We compute the maximum atomic spin moment and distance to the site's neighbours of 14 gallium-doped crystals that contain nitrogen with PBEsol, using VASP, and collect the results in the table.

| crystal | crystal structure | defect | max. spin moment of an atom (μB) | mean distance to neighbours (Å) |
|---|---|---|---|---|
| Sr2SiCN4 | C2/m | Ga-doped, cell of 32 atoms | 0.246 | 1.73 |
| SiGeSnN4 | Cc | Ga-doped, cell of 28 atoms | 0.114 | 1.88 |
| Ge2SiN4 | Cc | Ga-doped, cell of 28 atoms | 0.090 | 1.89 |
| Si3N4 | I-43d | Ga-doped, cell of 28 atoms | 0.070 | 1.90 |
| Si5GeN8 | I-4 | Ga-doped, cell of 28 atoms | 0.068 | 1.90 |
| Ge3N4 | I-43d | Ga-doped, cell of 28 atoms | 0.066 | 1.91 |
| SiGe5N8 | I-4 | Ga-doped, cell of 28 atoms | 0.085 | 1.91 |
| Si3Ge2SnN8 | C2 | Ga-doped, cell of 28 atoms | 0.144 | 1.91 |
| Si3Ge3N8 | R3 | Ga-doped, cell of 28 atoms | 0.098 | 1.92 |
| Mg2SiGeN4 | P2_1 | Ga-doped, cell of 32 atoms | 0.138 | 1.92 |
| Mg2SiSnN4 | C2 | Ga-doped, cell of 32 atoms | 0.140 | 1.94 |
| HfGe5N8 | I-4 | Ga-doped, cell of 28 atoms | 0.069 | 1.96 |
| Mg3MoN4 | Pmn2_1 | Ga-doped, cell of 32 atoms | 0.173 | 1.99 |
| Ge2SnN4 | R3m | Ga-doped, cell of 28 atoms | 0.076 | 2.00 |

Of all entries, Ga-doped Ge2SnN4 has the largest distance to the site's neighbours, at 2.00 Å, and Ga-doped Sr2SiCN4 has the smallest, at 1.73 Å. We find no clear link between the maximum atomic spin moment and the distance to the site's neighbours in this set. Averaged over the 10 crystals that contain silicon, the distance to the site's neighbours comes to 1.89 Å, against 1.96 Å for the rest.